This table gives calculated values of the surface energy, density of states near the Fermi level and mean nearest-neighbour distance for 8 films that contain zirconium. The calculations were carried out with PBEsol in VASP.

```
crystal	crystal structure	film	surface energy (J/m²)	DOS within 0.2 eV of the Fermi level (states/eV per atom)	mean nearest-neighbour distance (Å)
ZrHf3Ti2N6(100)	C2/m	14.1 Å	3.0	0.400	2.14
ZrN(110)	rock salt	8.1 Å	2.9	0.517	2.18
ZrAg(001)	P4/nmm	6.5 Å	2.6	2.078	2.86
ZrTi2(10-10)	P6/mmm	12.1 Å	2.2	1.443	2.73
ZrC(001)	rock salt	7.0 Å	1.8	0.194	2.28
ZrTi(100)	Pmmn	9.2 Å	1.8	1.381	2.84
LuZrHf2(11-20)	P-6m2	9.7 Å	1.7	1.104	3.03
ZrHfIn2(010)	P2_1/m	8.2 Å	1.5	0.946	2.88
```

In general, the surface energy is lower where the mean nearest-neighbour distance is larger, with some exceptions. Not every pair follows this rule. With 2.86 Å against 2.28 Å, ZrAg(001) has a larger mean nearest-neighbour distance than ZrC(001), but its surface energy is higher: 2.6 J/m² compared with 1.8 J/m². The highest surface energy in the table belongs to ZrHf3Ti2N6(100) (3.0 J/m²), while ZrHfIn2(010) has the lowest (1.5 J/m²). Little separates ZrAg(001) and ZrHfIn2(010) in mean nearest-neighbour distance (2.86 Å and 2.88 Å), but their surface energy clearly differs, at 2.6 J/m² and 1.5 J/m² respectively.